Crystals of space group P4/mmm compared by mean nearest-neighbour distance and density

The mean nearest-neighbour distance and density of 16 crystals of space group P4/mmm were calculated with UPET 0.3.1 at the PET-MAD-S 1.6 level and are collected in the table. The mean atomic mass is not a calculated result but follows from the formula.

| crystal | mean nearest-neighbour distance (Å) | density (g/cm³) | mean atomic mass (u) |
|---|---|---|---|
| K2PdCl4 | 2.582 | 2.7 | 47 |
| MgZn3P2S | 2.472 | 4.0 | 45 |
| RbGeIBr2 | 3.020 | 4.1 | 89 |
| Al2Mo | 2.667 | 4.4 | 50 |
| Cs2GePbBr6 | 3.068 | 4.5 | 103 |
| Sc3GaN4 | 2.166 | 5.0 | 33 |
| CdSnSeS | 2.857 | 6.0 | 86 |
| CaTi2PbO6 | 2.091 | 6.2 | 44 |
| Ba2VInO6 | 2.128 | 6.5 | 54 |
| InTlSeS | 2.910 | 7.2 | 108 |
| MgHgTe2 | 3.017 | 7.2 | 120 |
| WMoSi4 | 2.582 | 8.2 | 65 |
| HgPbSe2 | 2.989 | 8.8 | 141 |
| ZnNi | 2.483 | 9.0 | 62 |
| ZnAg | 2.724 | 9.2 | 87 |
| Cu2RuMo | 2.576 | 10.2 | 81 |

The mean nearest-neighbour distance ranges from 2.091 Å for CaTi2PbO6 to 3.068 Å for Cs2GePbBr6. Crystals with a larger mean nearest-neighbour distance tend to have a higher mean atomic mass as well. The tendency does not hold for Al2Mo against Cu2RuMo: the mean nearest-neighbour distance is larger for Al2Mo (2.667 Å against 2.576 Å), whereas its mean atomic mass is lower (50 u against 81 u). The tendency also fails for Cs2GePbBr6 and HgPbSe2, where Cs2GePbBr6 has the larger mean nearest-neighbour distance, at 3.068 Å against 2.989 Å, while its mean atomic mass of 103 u is lower than the 141 u of HgPbSe2. The mean nearest-neighbour distance hardly separates RbGeIBr2 (3.020 Å) from HgPbSe2 (2.989 Å), yet their mean atomic masses are 89 u and 141 u.